Elastic constant C11, maximum zone-centre phonon frequency without LO shift, lattice parameter a and transverse speed of sound of crystals with the rock-salt structure

We calculated the elastic constant C11, maximum zone-centre phonon frequency without LO shift, lattice parameter a and transverse speed of sound of 10 crystals with the rock-salt structure with MACE-MPA-0, using MACE, and collected the results in the table below.

```
crystal  C11 (GPa)  max. phonon at Γ, no LO shift (cm⁻¹)  a (Å)  transverse speed of sound (km/s)
YP             215                                   240   5.67                             3.774
LuS            247                                   259   5.40                             2.341
ZnO            242                                   211   4.33                             3.178
LaP            150                                   158   6.06                             3.051
HfC            570                                   387   4.65                             4.037
LaS            188                                   226   5.88                             2.652
AlAs           153                                   174   5.28                             2.877
NbN            635                                   363   4.45                             2.813
BaS             90                                   139   6.46                             2.478
NbC            664                                   429   4.50                             4.806
```

Crystals with a higher elastic constant C11 tend to have a higher maximum zone-centre phonon frequency without LO shift as well. ZnO and YP are an exception. ZnO has a higher elastic constant C11 than YP (242 GPa and 215 GPa), but a lower maximum zone-centre phonon frequency without LO shift (211 cm⁻¹ and 240 cm⁻¹). The maximum zone-centre phonon frequency without LO shift is highest for NbC (429 cm⁻¹) and lowest for BaS (139 cm⁻¹).